**Surface energy and net spin moment per atom of films that contain chromium**

All values in the table are calculated. They cover the surface energy and net spin moment per atom of 10 films that contain chromium and come from r2SCAN runs in VASP 6.6.1.

| crystal | crystal structure | film | surface energy (J/m²) | net moment per atom (μB) |
|---|---|---|---|---|
| CsCrS2(11-20) | R-3m | 3.7 Å | 0.22 | 0.750 |
| NaCrSe2(11-20) | R-3m | 3.7 Å | 0.56 | 0.750 |
| CrIn2TeO8(010) | Cmmm | 10.3 Å | 0.71 | 0.167 |
| CrSi2(0001) | P6_222 | 4.2 Å | 1.76 | 0.667 |
| HfTiCrN3(010) | Imm2 | 4.3 Å | 1.30 | 0.518 |
| TaCrO4(110) | I4_1md | 9.3 Å | 1.45 | 0.500 |
| NaCrS2(11-20) | R-3m | 3.5 Å | 0.68 | 0.750 |
| Sr2CrO4(001) | I4/mmm | 6.3 Å | 0.70 | 0.286 |
| CrCuS2(11-20) | R3m | 3.5 Å | 0.59 | 0.750 |
| CsCrCl3(100) | C2/m | 18.6 Å | 0.14 | 0.800 |

In most cases a crystal with a larger net spin moment per atom has a lower surface energy. Not every pair fits. CrSi2(0001) has a net spin moment per atom of 0.667 μB and CrIn2TeO8(010) one of 0.167 μB, yet the surface energy of CrSi2(0001) (1.76 J/m²) is higher than that of CrIn2TeO8(010) (0.71 J/m²).

The largest net spin moment per atom belongs to CsCrCl3(100) (0.800 μB), the smallest net spin moment per atom to CrIn2TeO8(010) (0.167 μB). The 3 crystals that contain oxygen have a mean net spin moment per atom of 0.318 μB, against 0.712 μB for the rest.